Band gap and mean nearest-neighbour distance of single layers that contain selenium: calculated values

The following table gives calculated values of the band gap and mean nearest-neighbour distance for 9 single layers that contain selenium. All calculations were carried out with r2SCAN+D3(BJ)-ATM in the unnamed plane-wave code.

```
crystal	band gap (eV)	mean nearest-neighbour distance (Å)
TiTeSe	0.000	2.616
NbMoSe4	0.000	2.549
GaSbTe2Se	0.000	2.809
TiSnSe2S2	0.000	2.513
TiSnTeSeS2	0.000	2.536
PtTeSe	1.123	2.590
ScSbTe2Se	1.297	2.848
YSbTe2Se	1.393	2.931
Ga2TeSe	1.745	2.497
```

The band gap and the mean nearest-neighbour distance did not show any clear connection here. Of all the crystals listed, YSbTe2Se had the largest mean nearest-neighbour distance and Ga2TeSe the smallest.